Listed here are 17 point defects in crystals that contain silicon with their maximum gap near the Fermi level and maximum atomic spin moment, as calculated with LDA in SIESTA. The structures used here had been relaxed beforehand with r2SCAN, not with the method of the calculations themselves.

```
crystal	crystal structure	defect	max. gap near the Fermi level (eV)	max. spin moment of an atom (μB)
Cu2SiS3	Cc	V-doped, cell of 36 atoms	0.42	1.115
NaLiSiH6	F-43m	H vacancy, cell of 35 atoms	0.87	0.295
TiSiC2	P3m1	Sb-doped, cell of 32 atoms	0.97	0.128
SiGe5N8	Pm	Ge vacancy (site 3 of 5), cell of 27 atoms	1.79	0.821
Ge2SiN4	I-42d	Si vacancy, cell of 27 atoms	1.92	0.684
Si3GeO8	C2	Cu interstitial, cell of 25 atoms	2.04	0.299
SiGeO4	Cmmm	N-doped, cell of 24 atoms	2.28	0.735
Si3N4	P6_3/m	N vacancy (site 2 of 2), cell of 27 atoms	2.32	0.204
Sc2SiGeO7	Cm	4.76% N	2.78	0.676
ZrSiO4	I4_1/a	Zr vacancy, cell of 23 atoms	3.20	0.890
SiGe3O8	C2	In-doped, cell of 24 atoms	3.22	0.418
Ba3SiO5	I4/mcm	B-doped, cell of 72 atoms	3.56	0.092
SiO2	C2/c	Bi-doped, cell of 24 atoms	3.96	0.252
SrSiO3	C2/c	Ga-doped, cell of 30 atoms	4.33	0.214
Li2SiO3	Cmc2_1	Li-on-Si antisite, cell of 36 atoms	4.45	1.144
Y2Si2O7	P2_1/m	Zr-doped, cell of 44 atoms	4.75	0.714
MgSiO3	R3c	Si vacancy, cell of 39 atoms	5.42	0.461
```

Knowing the maximum gap near the Fermi level of a crystal in this table tells little about its maximum atomic spin moment. The maximum gap near the Fermi level hardly differs between N-doped SiGeO4 (2.28 eV) and the N vacancy in Si3N4 (2.32 eV), yet the maximum atomic spin moment does: 0.735 μB against 0.204 μB. The maximum atomic spin moment ranges from 0.092 μB for B-doped Ba3SiO5 to 1.144 μB for the Li-on-Si antisite in Li2SiO3.